Density of states near the Fermi level and Fermi velocity of crystals that contain hafnium

For 16 crystals that contain hafnium, the table gives the density of states near the Fermi level and Fermi velocity as calculated with WC in FLEUR. The crystal structures used here are relaxed beforehand with PBEsol. Unlike the other values, the mean atomic mass follows directly from the formula.

| crystal | structure | DOS within 0.2 eV of the Fermi level (states/eV per atom) | mean Fermi velocity (×10⁵ m/s) | mean atomic mass (u) |
|---|---|---|---|---|
| ZrHfCN | P4/mmm | 0.24 | 8.489 | 73.93 |
| HfSi2 | P6/mmm | 0.54 | 7.180 | 78.22 |
| HfTiC2 | P4/mmm | 0.15 | 5.257 | 62.59 |
| ZrHfN2 | P-6m2 | 0.26 | 4.795 | 74.43 |
| HfNbCN | P3m1 | 0.17 | 4.791 | 74.35 |
| Hf2Pd | I4/mmm | 0.60 | 4.785 | 154.47 |
| HfN | wurtzite | 0.67 | 4.265 | 96.25 |
| HfVN2 | P4/mmm | 0.71 | 4.113 | 64.36 |
| HfNi2Sn | Heusler | 0.52 | 4.020 | 103.65 |
| HfVMo2 | P2/m | 1.11 | 3.918 | 105.33 |
| HfWB | P3m1 | 0.78 | 3.366 | 124.38 |
| HfWC2 | P-6m2 | 0.62 | 3.292 | 96.59 |
| ZrHf3 | Pmm2 | 0.83 | 3.245 | 156.67 |
| ZrHfAsC | P3m1 | 0.65 | 3.041 | 89.16 |
| HfAlPd | half-Heusler | 1.79 | 1.508 | 103.96 |
| HfCoAs | half-Heusler | 1.09 | 1.268 | 104.12 |

The table shows a tendency for Fermi velocity to fall where density of states near the Fermi level rises. Compare HfVMo2 with ZrHfAsC: HfVMo2 has the higher density of states near the Fermi level, 1.11 states/eV per atom against 0.65 states/eV per atom, while its Fermi velocity of 3.918 ×10⁵ m/s is higher than the 3.041 ×10⁵ m/s of ZrHfAsC. On average, the density of states near the Fermi level comes to 0.37 states/eV per atom for the 5 crystals that contain carbon and to 0.81 states/eV per atom for the rest.